**Crystals that contain lithium: computed band gaps**

We calculated band gaps for 7 crystals that contain lithium with PBEsol+D3 in GPAW 26.7.0, and the results are collected in the table below. All structures used here come from an earlier relaxation with HSE06. The mean atomic mass column is worked out from the formula and is not an output of the calculations.

```
crystal,band gap (eV),mean atomic mass (u)
Li2O (Pnma),5.7,10
Li2SiF6 (P321),8.3,17
Li6Si2SnF18 (P3),6.2,21
Li6SiSn2F18 (P3),5.8,24
Li2SnF6 (P321),5.6,27
BaLi2O2 (I4_1/amd),2.7,37
BaLiCuO2 (Imma),2.0,48
```

For band gap, the range runs from 2.0 eV for BaLiCuO2 up to 8.3 eV for Li2SiF6. Sorting by band gap mostly sorts by mean atomic mass in reverse: crystals with a larger band gap generally show a lower mean atomic mass. The trend breaks for Li6Si2SnF18 and Li2O. With 6.2 eV against 5.7 eV, the band gap of Li6Si2SnF18 is larger, while its mean atomic mass of 21 u is higher than the 10 u of Li2O. The 3 crystals that contain oxygen have a mean band gap of 3.5 eV, against 6.5 eV for the rest.